**A table of mean nearest-neighbour distance and surface energy for films with (111) faces**

Calculations with SevenNet-l3i5 in SevenNet 0.13.0 supply the mean nearest-neighbour distance and surface energy of 11 films with (111) faces, which the following table sets side by side.

| crystal | crystal structure | film | mean nearest-neighbour distance (Å) | surface energy (J/m²) |
|---|---|---|---|---|
| W(111) | bcc | 5.5 Å | 2.5979 | 5.715 |
| In2Pt(111) | antifluorite | 3.7 Å | 2.7698 | 0.613 |
| NiCu2(111) | fluorite | 9.5 Å | 2.3348 | 1.073 |
| Sr3Ca(111) | Cu3Au type | 10.2 Å | 4.1155 | 0.112 |
| VPt3(111) | Cu3Au type | 6.8 Å | 2.7022 | 1.516 |
| Al3Rh(111) | Cu3Au type | 4.4 Å | 2.5996 | 0.864 |
| LaSn3(111) | Cu3Au type | 8.2 Å | 3.1772 | 0.349 |
| Mg2Sn(111) | antifluorite | 15.6 Å | 2.9156 | 0.360 |
| Mg2Si(111) | antifluorite | 14.6 Å | 2.7247 | 0.472 |
| TiCo3(111) | Cu3Au type | 4.1 Å | 2.3969 | 1.895 |
| NiCu3(111) | Cu3Au type | 6.1 Å | 2.5031 | 1.366 |

- Sort the crystals by mean nearest-neighbour distance, and their surface energies mostly run the other way.
- The trend does not hold for W(111) and NiCu2(111). The mean nearest-neighbour distance of W(111) (2.5979 Å) exceeds that of NiCu2(111) (2.3348 Å), while the surface energy of W(111) (5.715 J/m²) is higher than the 1.073 J/m² of NiCu2(111).
- No crystal here has a surface energy above that of W(111), 5.715 J/m², and none falls below that of Sr3Ca(111), 0.112 J/m².
- With a mean nearest-neighbour distance of 2.5979 Å against 2.5996 Å, W(111) and Al3Rh(111) look alike, yet their surface energies differ clearly: 5.715 J/m² for W(111), 0.864 J/m² for Al3Rh(111).